For 9 point defects in crystals that contain zirconium, the table gives the maximum shift of a host atom and density of states near the Fermi level as calculated with PBE+D3(BJ) in VASP 6.6.1.

| crystal | crystal structure | defect | max. shift of a host atom (Å) | DOS within 0.4 eV of the Fermi level (states/eV per atom) |
|---|---|---|---|---|
| ZrHfTeS3 | P3m1 | S vacancy (site 1 of 3), cell of 23 atoms | 0.042 | 0.412 |
| ZrSnTe4 | P2/m | Sn interstitial, cell of 25 atoms | 0.295 | 0.447 |
| ZrSe3 | P2_1/m | Zr vacancy, cell of 31 atoms | 0.465 | 0.327 |
| ZrHf2TeS5 | P3m1 | H interstitial, cell of 37 atoms | 0.157 | 0.171 |
| ZrHfTe2Se2 | P2/m | Hf-on-Zr antisite, cell of 24 atoms | 0.024 | 0.237 |
| ZrMoS4 | P-6m2 | Mo-on-Zr antisite, cell of 24 atoms | 0.115 | 0.324 |
| ZrTe2 | CdI2 type | Zr vacancy, +1% biaxial strain in the (0001) plane, cell of 26 atoms | 1.032 | 0.355 |
| Zr2TeS3 | P3m1 | Te vacancy, cell of 23 atoms | 0.032 | 0.491 |
| ZrSeS | P6_3mc | Se interstitial, cell of 25 atoms | 1.198 | 0.347 |

Knowing the density of states near the Fermi level of a crystal in this table tells us little about its maximum shift of a host atom.